**Calculated formation energy and maximum atomic spin moment of crystals of space group P-6m2**

Listed in the table are the formation energy and maximum atomic spin moment of 11 crystals of space group P-6m2, computed with PBE using the VASP 6.6.1 code. The mean atomic mass in the table is not a calculated result. It follows directly from the chemical formula.

```
crystal	mean atomic mass (u)	formation energy (eV/atom)	max. spin moment of an atom (μB)
KYCr2O6	32.8	-2.057	1.5
TiMn6P4	45.6	-0.660	1.9
Y4Ni16B3C	55.8	-0.433	0.0
La2MoN2O2	62.0	-1.654	1.0
Mn2CoCuGeSn	70.6	0.024	3.1
Mn4SbAs3	70.8	-0.171	3.1
ScMn6GaSn5	79.8	-0.130	2.4
ZrCr6GaSn5	82.0	0.057	0.0
Ta4Mn9Co3	87.2	0.042	2.1
Ru4SiPb	106.6	0.404	0.6
FeNiIr2	124.7	-0.021	2.1
```

Of all the crystals in the table, Ru4SiPb has the highest formation energy, at 0.404 eV/atom, and KYCr2O6 the lowest formation energy, at -2.057 eV/atom. Crystals with a higher formation energy tend to have a higher mean atomic mass as well, although the trend is not strict. One exception is worth pointing out: ZrCr6GaSn5 has a higher formation energy than FeNiIr2 (0.057 eV/atom against -0.021 eV/atom), but its mean atomic mass is lower, 82.0 u compared with 124.7 u.